**Worked example on point defects in crystals that contain copper: density of states near the Fermi level and distance to the site's neighbours**

In the table, 16 point defects in crystals that contain copper appear with their density of states near the Fermi level and distance to the site's neighbours. Each value was calculated with PBE in VASP.

```
crystal,crystal structure,defect,DOS within 0.4 eV of the Fermi level (states/eV per atom),mean distance to neighbours (Å)
Al5Cu2Ag5,P3m1,20% Pb,0.370,3.400
Hf2Cu,I4/mmm,"Ti-doped, cell of 27 atoms",0.605,2.985
Al8Cu2PtIr,C222,"Si-doped, cell of 36 atoms",0.392,2.964
Al2Cu,I4/mcm,"Zn-doped, cell of 24 atoms",0.359,2.945
CuAu7,Fm-3m,"Pt-doped, cell of 32 atoms",0.304,2.935
CuTe2,Pa-3,"Ag-doped, cell of 24 atoms",0.615,2.917
Al2Cu2Ag,R3m,"Hg-doped, cell of 35 atoms",0.322,2.866
TiCu,Amm2,8.33% Zr,1.000,2.843
CuAu2Sn3,P-31m,8.33% Ga,0.383,2.840
CuAuSnBi,P3m1,"Ga-doped, cell of 36 atoms",0.387,2.782
ScInCu2,Heusler,"Cd-doped, cell of 32 atoms",0.405,2.775
AlNiCu,P3m1,25% Cd,0.595,2.747
CoCu2AuSn4,P3m1,25% In,0.564,2.711
Al4Cu2PtRu,Cmm2,6.25% Fe,0.196,2.705
Cu2Sb,P4/nmm,"P-doped, cell of 24 atoms",0.302,2.614
Co3Cu3Pt2,P-4m2,12.5% Ir,1.045,2.610
```

Knowing the distance to the site's neighbours of a crystal in this set did not tell us much about its density of states near the Fermi level.